**Change in volume per atom and distance to the site's neighbours of point defects in crystals that contain cobalt**

This table covers 6 point defects in crystals that contain cobalt. It shows change in volume per atom and distance to the site's neighbours. Each value is a MACE-MPA-0 result from MACE.

```
crystal,crystal structure,defect,change in volume (%),mean distance to neighbours (Å)
Co2B,I4/mcm,25% C,-1.33,2.10
AlGaFeCo,P4mm,"Si-doped, cell of 32 atoms",-1.16,2.41
ZrCoBi,half-Heusler,25% Fe,0.13,2.66
Co,hcp,"4.17% Fe, −3% biaxial strain in the (0001) plane",0.28,2.46
Al2CoCu3,R-3m,8.33% Pt,1.38,2.55
YCo2,cubic Laves,25% Sr,3.40,3.09
```

Crystals with a larger distance to the site's neighbours mostly have a larger change in volume per atom as well. The trend is not strict. Take ZrCoBi with 25% Fe and Co with 4.17% Fe. ZrCoBi with 25% Fe has the larger distance to the site's neighbours, 2.66 Å against 2.46 Å. But its change in volume per atom is smaller, 0.13 % against 0.28 %. Of all the crystals here, YCo2 with 25% Sr has the largest distance to the site's neighbours. Its value is 3.09 Å. The smallest distance to the site's neighbours is that of Co2B with 25% C, 2.10 Å.